### Crystals of space group P3m1 that contain phosphorus: minimum direct gaps

Using VASP 6.6.1 with HSE06, we calculated the minimum direct gaps of 11 crystals of space group P3m1 that contain phosphorus. The results are tabulated here. The structures used here come from relaxations with PBEsol. The mean atomic mass is not a calculated result but follows from the formula. Calculations of this kind do not show whether all of these crystals can be made, and some exist only on paper.

```
crystal     mean atomic mass (u)  minimum direct gap (eV)
In3AsP2                    80.22                      1.0
GaIn2As2P                  80.03                      0.7
Ga2In2As3P                 78.10                      0.9
Al2GaSb2P                  66.36                      0.8
Ga3AsP2                    57.67                      2.2
Al3SbAsP                   51.43                      1.4
Al3InAs2P2                 50.94                      1.7
AlGa5P6                    46.79                      2.3
Al3GaAs2P2                 45.31                      2.2
Al3AsP2                    36.30                      3.3
Al2GaP3                    36.10                      3.0
```

We find the smallest minimum direct gap for GaIn2As2P, 0.7 eV, and the largest for Al3AsP2, 3.3 eV. In general, minimum direct gap falls as mean atomic mass rises in this set. Compared with Al2GaSb2P, In3AsP2 has a higher mean atomic mass (80.22 u versus 66.36 u) and yet a larger minimum direct gap (1.0 eV versus 0.8 eV). Down the group in the series Al3AsP2 3.3 eV, Ga3AsP2 2.2 eV, In3AsP2 1.0 eV, minimum direct gap falls at each step. A mean minimum direct gap of 1.1 eV is found for the 4 crystals that contain indium. The remaining crystals average 2.2 eV.